Properties of crystals that contain oxygen: densities of states near the Fermi level

For 7 crystals that contain oxygen, the densities of states near the Fermi level were computed with WC using SIESTA, and the results are given in the table. The crystal structures were relaxed beforehand with r2SCAN. Unlike the other columns, the mean atomic mass is derived from the formula rather than from the calculations.

| crystal | mean atomic mass (u) | DOS within 0.2 eV of the Fermi level (states/eV per atom) |
|---|---|---|
| MnCdO3 (I4/mcm) | 43.1 | 0.086 |
| CdCuSiGeO6 (R3) | 37.3 | 0.302 |
| TaO2 (rutile) | 71.0 | 0.382 |
| TiBiO3 (cubic perovskite) | 61.0 | 0.456 |
| VO2 (rutile) | 27.6 | 0.490 |
| HfWO4 (Cmmm) | 71.1 | 0.732 |
| ZrNbO4 (R-3m) | 41.4 | 1.035 |

Within this set, the mean atomic mass does not follow the density of states near the Fermi level in any recognizable way. At 1.035 states/eV per atom, ZrNbO4 has the highest density of states near the Fermi level in the table, and MnCdO3, at 0.086 states/eV per atom, has the lowest.